Band gap, surface energy and mean nearest-neighbour distance across films with (11-20) faces

The numbers in this table are calculated, not measured: band gap, surface energy and mean nearest-neighbour distance for 9 films with (11-20) faces, from PBE runs in the unnamed code.

| crystal | crystal structure | film | band gap (eV) | surface energy (J/m²) | mean nearest-neighbour distance (Å) |
|---|---|---|---|---|---|
| HfTaC2(11-20) | R-3m | 6.4 Å | 0.00 | 3.41 | 2.12 |
| Hf3NbC4(11-20) | R-3m | 8.1 Å | 0.00 | 3.39 | 2.21 |
| Fe3Co2Ni(11-20) | P-3m1 | 4.0 Å | 0.00 | 2.04 | 2.38 |
| Al2AsP(11-20) | R-3m | 5.5 Å | 0.00 | 0.95 | 2.54 |
| MgCd2O3(11-20) | P3m1 | 5.2 Å | 1.19 | 0.80 | 2.02 |
| Ga5As4P(11-20) | R3m | 6.0 Å | 0.38 | 0.62 | 2.44 |
| GaAlSb2(11-20) | R3m | 13.2 Å | 0.67 | 0.50 | 2.68 |
| NaLaSeO(11-20) | R3m | 10.0 Å | 1.79 | 0.39 | 2.46 |
| Al2BiAs(11-20) | P3m1 | 12.8 Å | 0.64 | 0.31 | 2.54 |

Roughly speaking, surface energy runs against band gap: a larger band gap mostly goes with a lower surface energy. Compare MgCd2O3(11-20) with Al2BiAs(11-20): band gap is 1.19 eV and 0.64 eV, surface energy is 0.80 J/m² and 0.31 J/m². So MgCd2O3(11-20) has the larger band gap but the higher surface energy.